## Results for crystals of three elements: entropy at 298 K, Young's modulus, elastic constant C44 and transverse speed of sound

I computed the entropy at 298 K, Young's modulus, elastic constant C44 and transverse speed of sound for 14 crystals of three elements with PBEsol, using VASP, and collect the results in the following table.

```
crystal      structure  entropy at 298 K (J/(K·mol of atoms))  Young's modulus (GPa)  C44 (GPa)  transverse speed of sound (km/s)
KSnBi           P6_3mc                                   50.7                     31         13                             1.514
Cd3HgTe4         P-43m                                   48.8                     37         20                             1.480
BaLiBi        P6_3/mmc                                   43.5                     55         26                             1.944
AlIn3P4          I-42m                                   29.7                     91         47                             2.871
Sr2ZnN2         I4/mmm                                   28.3                     96         22                             2.796
LiIn2Ir        Heusler                                   36.4                    117         77                             2.026
Al2GaP3           P3m1                                   23.0                    122         42                             4.036
YNiSb     half-Heusler                                   34.0                    154         52                             2.922
CaCo2Ge2        I4/mmm                                   29.1                    167         71                             3.230
CuBS2            I-42d                                   20.3                    172         84                             4.018
ZrNi2Si2        I4/mmm                                   24.4                    230        104                             3.681
B3SbAs2          I-4m2                                   17.6                    254        127                             4.405
HfTaC2           P-3m1                                   22.4                    423        126                             3.617
VMoC2            P-3m1                                   16.2                    502        250                             5.250
```

The elastic constant C44 ranges from 13 GPa for KSnBi up to 250 GPa for VMoC2. In most cases, the crystal with the higher Young's modulus also has the higher elastic constant C44. I note an exception in YNiSb and LiIn2Ir: YNiSb has the higher Young's modulus (154 GPa, against 117 GPa for LiIn2Ir), while its elastic constant C44 of 52 GPa is lower than the 77 GPa of LiIn2Ir.